Band gaps of crystals that contain potassium, calculated values

I computed the band gaps for 13 crystals that contain potassium with PBE, using ABINIT, and collect the results in the following table. I obtained the mean atomic mass from the formula of each crystal, not from the calculations. Band gaps calculated with PBE are usually smaller than measured ones.

<table>
<tr><th>crystal</th><th>band gap (eV)</th><th>mean atomic mass (u)</th></tr>
<tr><td>K2Pb7 (P-3m1)</td><td>0.000</td><td>170</td></tr>
<tr><td>KBi2 (cubic Laves)</td><td>0.000</td><td>152</td></tr>
<tr><td>K2WBr3Cl3 (Fmm2)</td><td>0.000</td><td>68</td></tr>
<tr><td>K2Be2BiAs (P-6m2)</td><td>0.181</td><td>63</td></tr>
<tr><td>KTaS3 (cubic perovskite)</td><td>0.000</td><td>63</td></tr>
<tr><td>KLi2AuO2 (I4mm)</td><td>2.683</td><td>47</td></tr>
<tr><td>K2SnCl6 (Fm-3m)</td><td>2.378</td><td>46</td></tr>
<tr><td>K2TaNbO6 (R-3m)</td><td>1.769</td><td>45</td></tr>
<tr><td>K3BrCl2 (P3m1)</td><td>4.375</td><td>45</td></tr>
<tr><td>K3BrCl2 (P-6m2)</td><td>4.340</td><td>45</td></tr>
<tr><td>KCl (P6_3/mmc)</td><td>4.710</td><td>37</td></tr>
<tr><td>KScTi2O6 (Amm2)</td><td>2.545</td><td>28</td></tr>
<tr><td>K4LiAlF8 (C2/m)</td><td>5.713</td><td>24</td></tr>
</table>

In most cases, the crystal with the higher mean atomic mass has the smaller band gap. Not every pair follows this. For KLi2AuO2 the mean atomic mass is 47 u and for K2TaNbO6 it is 45 u, so KLi2AuO2 has the higher mean atomic mass, yet the band gap of KLi2AuO2, 2.683 eV, is larger than that of K2TaNbO6, 1.769 eV.